**Table of films that contain tellurium with band gap and mean nearest-neighbour distance**

The band gap and mean nearest-neighbour distance of 13 films that contain tellurium are given below. Each value is a calculated result. The calculations used PBEsol in the unnamed plane-wave code.

```json
[
  {"crystal": "In4Te3O3(010)", "crystal structure": "Cm", "film": "8.3 Å", "band gap (eV)": 0.80, "mean nearest-neighbour distance (Å)": 2.3092},
  {"crystal": "CuBiTeO(100)", "crystal structure": "P4/nmm", "film": "6.0 Å", "band gap (eV)": 0.00, "mean nearest-neighbour distance (Å)": 2.3545},
  {"crystal": "Cu2GeTe2Se(010)", "crystal structure": "–", "film": "13 Å, Se at the surface", "band gap (eV)": 0.00, "mean nearest-neighbour distance (Å)": 2.4376},
  {"crystal": "Zn4CdTeSe4(010)", "crystal structure": "Imm2", "film": "6.2 Å", "band gap (eV)": 1.11, "mean nearest-neighbour distance (Å)": 2.4533},
  {"crystal": "CoTe2(010)", "crystal structure": "Pnnm", "film": "12.4 Å", "band gap (eV)": 0.00, "mean nearest-neighbour distance (Å)": 2.4752},
  {"crystal": "CdCu2SiTe4(100)", "crystal structure": "I-42m", "film": "15.2 Å", "band gap (eV)": 0.62, "mean nearest-neighbour distance (Å)": 2.5345},
  {"crystal": "Cr2Te3(11-20)", "crystal structure": "R-3", "film": "13.5 Å", "band gap (eV)": 0.00, "mean nearest-neighbour distance (Å)": 2.6433},
  {"crystal": "Hg2TeSe(11-20)", "crystal structure": "P3m1", "film": "11.2 Å", "band gap (eV)": 0.49, "mean nearest-neighbour distance (Å)": 2.6587},
  {"crystal": "NbTe2(010)", "crystal structure": "C2/m", "film": "5.4 Å", "band gap (eV)": 0.00, "mean nearest-neighbour distance (Å)": 2.6766},
  {"crystal": "CdTe(10-10)", "crystal structure": "P3_121", "film": "9.1 Å", "band gap (eV)": 0.60, "mean nearest-neighbour distance (Å)": 2.7595},
  {"crystal": "GeSb2Te4(10-11)", "crystal structure": "R-3m", "film": "3.8 Å", "band gap (eV)": 0.00, "mean nearest-neighbour distance (Å)": 2.8797},
  {"crystal": "YbTe(001)", "crystal structure": "rock salt", "film": "9.3 Å", "band gap (eV)": 0.00, "mean nearest-neighbour distance (Å)": 3.0337},
  {"crystal": "SrCaTe2(110)", "crystal structure": "P4/mmm", "film": "12.9 Å", "band gap (eV)": 1.65, "mean nearest-neighbour distance (Å)": 3.1734}
]
```

The largest mean nearest-neighbour distance belongs to SrCaTe2(110), with 3.1734 Å. The smallest belongs to In4Te3O3(010), with 2.3092 Å. There is no clear trend of the mean nearest-neighbour distance with the band gap in this table.